# Films with (010) faces: surface energy, ionisation energy and mean nearest-neighbour distance

Each of the 11 films with (010) faces below appears with its surface energy, ionisation energy and mean nearest-neighbour distance, computed with PBE in VASP.

```
crystal,crystal structure,film,surface energy (J/m²),ionisation energy (eV),mean nearest-neighbour distance (Å)
Ag2Te(010),P2_1/c,4.5 Å,0.2,4.3,2.73
Na2Te(010),Pnma,4.8 Å,0.2,3.8,3.01
SnS(010),Pnma,6.0 Å,0.4,5.1,2.51
GaIn2Sb3(010),Imm2,6.9 Å,0.4,4.5,2.78
MgSiAs2(010),Pna2_1,12.6 Å,0.5,5.3,2.41
Li2CuO2(010),Immm,3.7 Å,0.6,3.2,1.88
Al3SbAs2(010),Imm2,18.8 Å,0.7,4.8,2.51
SnSiO4(010),Cmmm,6.5 Å,0.9,7.5,1.86
MgZnO2(010),Pmc2_1,17.0 Å,0.9,6.3,1.96
In2O3(010),Pbcn,11.2 Å,1.2,6.4,2.14
Ge2SiN4(010),P2_1/m,6.1 Å,2.1,6.2,1.73
```

For ionisation energy, the extremes are SnSiO4(010) with 7.5 eV and Li2CuO2(010) with 3.2 eV. Where the surface energy is higher, the ionisation energy is in most cases higher too. Compared with SnS(010), Li2CuO2(010) has the higher surface energy (0.6 J/m² against 0.4 J/m²), but its ionisation energy, 3.2 eV, is lower than the 5.1 eV of SnS(010).